Crystals of space group Imm2, with calculated density and lattice parameter a

This table gives the density and lattice parameter a of 6 crystals of space group Imm2. The values come from MEAM calculations run in LAMMPS. The mean atomic mass follows directly from the formula of each crystal.

| crystal | mean atomic mass (u) | density (g/cm³) | a (Å) |
|---|---|---|---|
| Fe2CoNi | 57 | 8.3 | 2.52 |
| FeCoNi | 58 | 8.4 | 2.52 |
| MnFe2Co | 56 | 8.0 | 2.87 |
| MnFeCo2 | 57 | 8.3 | 2.89 |
| Si5C | 25 | 2.5 | 3.63 |
| FePt | 125 | 15.5 | 3.76 |

The lattice parameter a and the mean atomic mass show no clear relation in this table.